# Table of density and volume per atom for crystals that contain zinc

For 11 crystals that contain zinc I computed density and volume per atom at the PBE level in VASP. The table gives the values.

```
crystal	density (g/cm³)	volume per atom (Å³)
MgZn2O3 (Pm)	5.1	10.94
ZnOs3 (Cu3Au type)	18.3	14.41
ZnRe (WC type)	14.3	14.60
Zn5O2 (I4/mmm)	5.3	15.96
Zr2ZnN2 (P-3m1)	5.5	16.58
ZnS (R-3m)	4.9	16.61
ZnCuO (P6_3/mmc)	4.3	18.63
ZnSnN2 (P6/mmm)	4.6	19.23
Zn3Se2 (R-3m)	6.0	19.47
Zn4SeS3 (Cmm2)	4.3	21.02
ZnBe3Se (P6_3mc)	2.6	21.56
```

The highest density in the table belongs to ZnOs3 (18.3 g/cm³), the lowest to ZnBe3Se (2.6 g/cm³). On the whole, a larger volume per atom goes with a lower density in this table. An exception is Zn3Se2: its volume per atom (19.47 Å³) is larger than that of MgZn2O3 (10.94 Å³), yet its density (6.0 g/cm³) is higher than that of MgZn2O3 (5.1 g/cm³). Zn3Se2 has the larger volume per atom but is still denser than MgZn2O3. The reason is the mass: its atoms weigh 70.82 u on average, against 33.84 u for MgZn2O3, and density is mean atomic mass divided by volume per atom.